The values below were calculated, not measured. They cover distance to the site's neighbours and gap between filled and empty levels for 12 point defects in crystals that contain selenium and were obtained with HSE06 in the unnamed code.

```
crystal	crystal structure	defect	mean distance to neighbours (Å)	gap between filled and empty levels (eV)
In5AgSe4S4	P-42m	Zr-doped, cell of 28 atoms	2.4930	0.00
BaScCuSe3	Cmcm	25% Pb	2.8120	0.00
InCuSe2	I-42d	Mg-doped, cell of 32 atoms	2.5704	0.00
Cu3PSe4	Pmn2_1	16.7% Hg	2.7097	0.00
PbSe2	I4/mcm	P-doped, cell of 24 atoms	2.2614	0.00
Zr2Te3Se	–	Nb-doped, sheet, cell of 36 atoms	2.8233	0.00
GaCdSbSe	R3m	25% Ag	2.6629	0.00
BaAgSeF	P4/nmm	Rb-doped, cell of 32 atoms	2.8206	0.00
BeAg2SnSe4	I-4	Cl-doped, cell of 32 atoms	1.9973	0.69
PbSe	rock salt	Ni-doped, cell of 32 atoms	3.0379	0.85
MgPSe3	–	Bi-doped, sheet, cell of 40 atoms	2.5839	1.25
MgSe	wurtzite	4.17% S	2.4769	3.64
```

At the top of the range in distance to the site's neighbours stood Ni-doped PbSe with 3.0379 Å, and at the bottom Cl-doped BeAg2SnSe4 with 1.9973 Å. Sorting by gap between filled and empty levels gave no clear order in distance to the site's neighbours.